### Computed median optical transition energy, onset of strong absorption and extinction coefficient at 589 nm of crystals that contain silver

For 8 crystals that contain silver, PBEsol (shifted to the HSE06 gap) calculations in VASP yield the median optical transition energy, onset of strong absorption and extinction coefficient at 589 nm shown in the table. The formula alone sets the mean atomic mass, so this column is not a calculated result.

| crystal | structure | median optical transition energy (eV) | onset of absorption above 10 per μm (eV) | mean atomic mass (u) | extinction coefficient at 589 nm |
|---|---|---|---|---|---|
| Na3Al2AgB2S8 | C2 | 7.62 | 4.491 | 31.8 | 0.00 |
| NaAlAgBS4 | I-4 | 7.48 | 4.252 | 37.1 | 0.00 |
| NaAl2Ag3B2S8 | C2 | 7.28 | 4.174 | 42.4 | 0.00 |
| AlAg2BS4 | I-4 | 7.15 | 4.191 | 47.7 | 0.00 |
| ZrZnAg2Se4 | I-42m | 4.84 | 2.886 | 86.0 | 0.01 |
| ZrZnCuAgSe4 | I-4 | 4.71 | 2.692 | 80.5 | 0.03 |
| Zr2Zn2CuAg3Se8 | C2 | 4.67 | 2.737 | 83.3 | 0.05 |
| Zr2Zn2Cu3AgSe8 | C2 | 4.55 | 2.616 | 77.7 | 0.07 |

The median optical transition energy and the extinction coefficient at 589 nm mostly move in opposite directions across the table.